**Calculated substitution energy, maximum gap near the Fermi level, change in volume per atom and distance to the site's neighbours for germanium-doped crystals**

I ran r2SCAN calculations in the unnamed code on 6 germanium-doped crystals to get their substitution energy, maximum gap near the Fermi level, change in volume per atom and distance to the site's neighbours. The table gives the results.

| crystal | crystal structure | defect | substitution energy (eV) | max. gap near the Fermi level (eV) | change in volume (%) | mean distance to neighbours (Å) |
|---|---|---|---|---|---|---|
| ZnSe | wurtzite | Ge-doped, cell of 36 atoms | 2.36 | 1.1 | 1.889 | 2.68 |
| Cu2ZnSnS4 | I-4 | Ge-doped, cell of 32 atoms | 2.57 | 0.3 | 2.234 | 2.57 |
| CdCu2SnSe4 | I-42m | Ge-doped, cell of 32 atoms | 0.33 | 0.3 | -1.492 | 2.43 |
| SiC | wurtzite | Ge-doped, cell of 36 atoms | 4.60 | 2.0 | 4.628 | 2.18 |
| In2Si2O7 | Fd-3m | Ge-doped, cell of 44 atoms | 3.09 | 2.6 | 1.249 | 1.88 |
| ZrSiO4 | I4_1/amd | Ge-doped, cell of 36 atoms | 3.98 | 5.2 | 1.297 | 1.73 |

For the 3 entries that contain silicon, the mean maximum gap near the Fermi level comes to 3.3 eV, compared with 0.6 eV for all others. There is a tendency for the maximum gap near the Fermi level to be smaller in crystals whose distance to the site's neighbours is larger, but it does not hold for every pair. An exception I find is Ge-doped ZnSe, whose distance to the site's neighbours (2.68 Å) is larger than that of Ge-doped CdCu2SnSe4 (2.43 Å) while its maximum gap near the Fermi level (1.1 eV) is larger than that of Ge-doped CdCu2SnSe4 (0.3 eV).